Band gap and net spin moment per atom for a set of crystals that contain potassium

The band gap and net spin moment per atom given here for 8 crystals that contain potassium are calculated values, obtained with HSE06 in VASP. The geometries were taken from an earlier relaxation with r2SCAN. The mean atomic mass is not a result of the calculations but follows from the chemical formula.

| crystal | structure | band gap (eV) | mean atomic mass (u) | net moment per atom (μB) |
|---|---|---|---|---|
| KNiF3 | cubic perovskite | 6.25 | 31.0 | 0.00 |
| KMgNiIO6 | P312 | 4.02 | 34.5 | 0.20 |
| K3NaFeCl6 | R-3m | 3.75 | 37.2 | 0.36 |
| KHf2FeO6 | Amm2 | 2.62 | 54.8 | 0.50 |
| K2CuCl4 | P4/mmm | 2.41 | 40.5 | 0.14 |
| KNaMnCl6 | P312 | 2.40 | 36.6 | 0.33 |
| K2CoF6 | Fm-3m | 2.34 | 27.9 | 0.11 |
| KLaRu2O6 | I-42m | 0.00 | 47.6 | 0.40 |

As a rule, crystals whose net spin moment per atom is larger also have a higher mean atomic mass. The tendency is not followed by KNaMnCl6 and K2CuCl4. Although the net spin moment per atom of KNaMnCl6 is larger (0.33 μB against 0.14 μB), its mean atomic mass is lower than that of K2CuCl4 (36.6 u against 40.5 u).